### Computed maximum atomic spin moment and maximum gap near the Fermi level for point defects in crystals that contain oxygen

For 12 point defects in crystals that contain oxygen we calculated the maximum atomic spin moment and maximum gap near the Fermi level with PBE, using Quantum ESPRESSO. The results are collected in the table below.

| crystal | crystal structure | defect | max. spin moment of an atom (μB) | max. gap near the Fermi level (eV) |
|---|---|---|---|---|
| Al2GaInO6 | R3 | 8.33% N | 0.57 | 1.478 |
| Sr3P2O8 | R-3m | P vacancy, cell of 51 atoms | 0.31 | 2.393 |
| NbVO5 | Cc | V vacancy, cell of 27 atoms | 0.31 | 1.129 |
| AlGa3O6 | R3 | Ga vacancy (site 1 of 3), cell of 39 atoms | 0.42 | 2.717 |
| Be4TeO7 | F-43m | Be vacancy, cell of 47 atoms | 0.22 | 1.202 |
| Li2NbBiO6 | R-3 | 16.7% P | 0.13 | 0.592 |
| ZrO2 | Pbcn | Zr vacancy, cell of 23 atoms | 0.66 | 3.673 |
| TaAlPb2O6 | P4/mmm | O vacancy (next to 2 Ta), cell of 29 atoms | 0.00 | 1.047 |
| HfSnO4 | Cmmm | Hf vacancy, cell of 23 atoms | 0.63 | 2.318 |
| Mg2TiGeO6 | R3 | Bi-doped, cell of 40 atoms | 0.15 | 1.343 |
| BaZrO3 | R-3m | 14.3% Bi, −2% biaxial strain in the (111) plane | 0.14 | 1.654 |
| GaInO3 | R-3 | In vacancy, cell of 39 atoms | 0.45 | 1.490 |

Values of the maximum gap near the Fermi level range from 0.592 eV for Li2NbBiO6 with 16.7% P to 3.673 eV for the Zr vacancy in ZrO2. A larger maximum atomic spin moment is, on the whole, accompanied by a larger maximum gap near the Fermi level. The comparison of Al2GaInO6 with 8.33% N with the P vacancy in Sr3P2O8 runs counter to this trend. Although Al2GaInO6 with 8.33% N has the larger maximum atomic spin moment of the two (0.57 μB against 0.31 μB), its maximum gap near the Fermi level is smaller (1.478 eV against 2.393 eV). The V vacancy in NbVO5 and BaZrO3 with 14.3% Bi likewise run against the trend, since the V vacancy in NbVO5 has the larger maximum atomic spin moment (0.31 μB against 0.14 μB) but a smaller maximum gap near the Fermi level (1.129 eV against 1.654 eV).